### Point defects in crystals that contain gallium, calculated maximum shift of a host atom and outward shift of the neighbours

The maximum shift of a host atom and outward shift of the neighbours given here for 9 point defects in crystals that contain gallium come from PBE calculations in GPAW.

```
crystal    crystal structure                                                                                defect  max. shift of a host atom (Å)  mean outward shift of neighbours (Å)
Ga5In2As7                 Cm                                            As vacancy (site 2 of 7), cell of 27 atoms                          0.957                                -0.184
GaAlAs2                  R3m                                            Al vacancy (site 1 of 2), cell of 31 atoms                          0.263                                -0.111
BaGaGeH                   Cm               Ba vacancy, +4.5% biaxial strain in the (11-20) plane, cell of 31 atoms                          0.143                                -0.067
Ga3Fe               P4_2/mnm                                                          Fe vacancy, cell of 31 atoms                          0.079                                -0.048
AlGaCu2S4                I-4  Cu vacancy (site 1 of 2), +2.25% biaxial strain in the (001) plane, cell of 31 atoms                          0.078                                -0.031
GaRu               CsCl type                                                          Ru vacancy, cell of 31 atoms                          0.018                                -0.018
GaAs                   I-4m2            Ga-on-As antisite, −2% biaxial strain in the (001) plane, cell of 32 atoms                          0.077                                -0.014
Ga3InAs4               P-43m                                                   As-on-In antisite, cell of 32 atoms                          0.013                                -0.006
Ga2InAs3                P3m1                           Ga-on-As antisite (next to 3 Ga and 1 In), cell of 24 atoms                          0.067                                 0.020
```

The As vacancy in Ga5In2As7 has the largest maximum shift of a host atom in the table (0.957 Å), the As-on-In antisite in Ga3InAs4 the smallest maximum shift of a host atom (0.013 Å). Where the maximum shift of a host atom is larger, the outward shift of the neighbours is mostly smaller. The Ga-on-As antisite in GaAs and the Ru vacancy in GaRu run against the tendency. The Ga-on-As antisite in GaAs has the larger maximum shift of a host atom, 0.077 Å against 0.018 Å, yet the larger outward shift of the neighbours, -0.014 Å against -0.018 Å.